Lattice parameter a and effective electron mass of crystals of space group Pc that contain sulfur

The lattice parameter a and effective electron mass of 10 crystals of space group Pc that contain sulfur were calculated with r2SCAN. The program was VASP. The results are in the table.

| crystal | a (Å) | electron mass (mₑ) |
|---|---|---|
| Ga2Cu2Te3S | 7.1602 | 0.115 |
| ZnCd2HgS4 | 7.0601 | 0.127 |
| SnSeS | 6.6289 | 0.320 |
| Li2MgSnSe2S2 | 6.5994 | 0.410 |
| Li2ZnSnS4 | 6.3876 | 0.438 |
| Li2MgSnS4 | 6.4434 | 0.492 |
| HfSnS4 | 6.1351 | 0.611 |
| ZrSnS4 | 6.1521 | 0.640 |
| Li2MnSnS4 | 6.4390 | 0.876 |
| HfTiS4 | 5.9996 | 0.949 |

As a rule, the lattice parameter a is smaller in the crystals whose effective electron mass is larger. The rule is not strict. Li2MnSnS4 has a larger effective electron mass than HfSnS4 (0.876 mₑ against 0.611 mₑ). Yet its lattice parameter a is larger: 6.4390 Å against 6.1351 Å.

The mean lattice parameter a is 6.3979 Å for the 7 crystals that contain tin. For the others it is 6.7400 Å. Of all the crystals, Ga2Cu2Te3S has the largest lattice parameter a. It is 7.1602 Å. At the other end stands HfTiS4, with 5.9996 Å.